Listed are 16 films with (100) faces with their work function, surface energy and mean nearest-neighbour distance, as calculated with PBE in VASP.

```
crystal        crystal structure    film  work function (eV)  surface energy (J/m²)  mean nearest-neighbour distance (Å)
CsRb(100)                 P4/mmm  10.4 Å                 2.1                  0.076                               5.1752
Si2Ge3Pb(100)              I-4m2   4.1 Å                 4.2                  0.582                               2.5460
CoPtSiGe(100)               P2_1   4.8 Å                 4.8                  0.698                               2.3795
LaIrSi3(100)                I4mm   8.6 Å                 4.0                  1.220                               2.5335
HfPtGe2(100)              Pmn2_1   5.8 Å                 4.3                  1.273                               2.6107
AlCu5(100)                  C2/m   6.3 Å                 4.8                  1.327                               2.5638
IrWO4(100)                  Cmmm   6.6 Å                 5.7                  1.393                               1.9364
AlCoAg(100)                 I4mm   4.4 Å                 4.0                  1.723                               2.4779
IrO2(100)                 rutile   4.5 Å                 6.1                  1.764                               1.9664
Ta2Se(100)                P4/nmm   6.7 Å                 4.0                  1.773                               2.6449
CoIrSi2(100)                P2_1   9.2 Å                 4.8                  2.133                               2.3207
WP(100)                     Pnma   5.7 Å                 5.0                  2.207                               2.4392
ScGaInN3(100)             P2_1/m  11.1 Å                 5.0                  2.285                               2.1075
TiMo(100)                   Cmmm   4.8 Å                 3.5                  2.414                               2.5833
TaV(100)                  P2_1/m   8.3 Å                 3.7                  2.568                               2.6103
TaW(100)                    P2/m   9.4 Å                 3.9                  3.151                               2.6585
```

Crystals with a larger work function mostly have a smaller mean nearest-neighbour distance. One exception is HfPtGe2(100) compared with LaIrSi3(100): its work function is larger (4.3 eV against 4.0 eV), but its mean nearest-neighbour distance is larger (2.6107 Å against 2.5335 Å). Likewise, AlCu5(100) combines a larger work function than AlCoAg(100) (4.8 eV versus 4.0 eV) with a larger mean nearest-neighbour distance (2.5638 Å versus 2.4779 Å).